**Survey of crystals that contain selenium with respect to Debye temperature and elastic constant C11**

For 14 crystals that contain selenium, the Debye temperature and elastic constant C11 were calculated with PET-OMat-S+D3(BJ) using UPET. The results are collected in the following table.

\begin{tabular}{lrr}
\hline
crystal & elastic Debye temperature (K) & C11 (GPa) \\
\hline
Al3CuP2Se2 (P-4m2) & 385 & 140.73 \\
Zn2SeS (P-4m2) & 306 & 120.50 \\
ZnBeTeSe (P3m1) & 290 & 108.20 \\
P2Se3 (R-3m) & 251 & 96.17 \\
SrMgSe2 (R-3m) & 295 & 90.06 \\
MgZnSe2 (P3m1) & 246 & 82.56 \\
Mg2SeS (P-4m2) & 280 & 80.94 \\
La2Se2S (P-6m2) & 163 & 76.31 \\
Mg5TeSe4 (I-4m2) & 222 & 69.54 \\
ZnAl2Se4 (I-4) & 292 & 64.99 \\
CdSe (zinc blende) & 177 & 60.53 \\
Hg4Te3Se (P3m1) & 129 & 56.31 \\
CsRbMgSe2 (P-4m2) & 163 & 34.64 \\
K2Se (antifluorite) & 167 & 30.37 \\
\hline
\end{tabular}

A higher elastic constant C11 mostly goes together with a higher Debye temperature in this table. The tendency does not hold for MgZnSe2 and ZnAl2Se4: with 82.56 GPa the elastic constant C11 of MgZnSe2 is higher than the 64.99 GPa of ZnAl2Se4, while the Debye temperature of MgZnSe2, 246 K, is lower than that of ZnAl2Se4, 292 K. Of the crystals in the table, Al3CuP2Se2 has the highest elastic constant C11 at 140.73 GPa, and K2Se the lowest at 30.37 GPa.